Band gap, Poisson's ratio and longitudinal speed of sound of crystals that contain arsenic

The table lists 7 crystals that contain arsenic with their band gap, Poisson's ratio and longitudinal speed of sound. All values come from HSE06 calculations run in the unnamed code.

```
crystal	structure	band gap (eV)	Poisson's ratio	longitudinal speed of sound (km/s)
Al2B4Sb2AsP3	Cm	1.08	0.202	7.2
AlB2SbAsP	Cm	0.99	0.203	6.9
Mo3As2P	P-62c	0.00	0.247	6.9
Y2TaAs3O	Immm	0.00	0.304	5.1
Ag2AsPN4	I-4	2.72	0.314	6.3
SrTiNiAs2	I-4m2	0.47	0.317	4.4
SrTaNiAs2	I-4m2	0.00	0.340	3.9
```

The longitudinal speed of sound and the Poisson's ratio tend to go opposite ways. A higher longitudinal speed of sound usually comes with a lower Poisson's ratio. There can be exceptions. Compare Ag2AsPN4 with Y2TaAs3O. The longitudinal speed of sound is 6.3 km/s for Ag2AsPN4 and 5.1 km/s for Y2TaAs3O. The Poisson's ratio is 0.314 for Ag2AsPN4 and 0.304 for Y2TaAs3O. So here the trend breaks, since the Poisson's ratio of Ag2AsPN4 is higher. SrTaNiAs2 has the highest Poisson's ratio here, 0.340. Al2B4Sb2AsP3 has the lowest, 0.202. Group the crystals. The 4 that contain phosphorus have a mean Poisson's ratio of 0.241. The remaining ones have a mean of 0.320.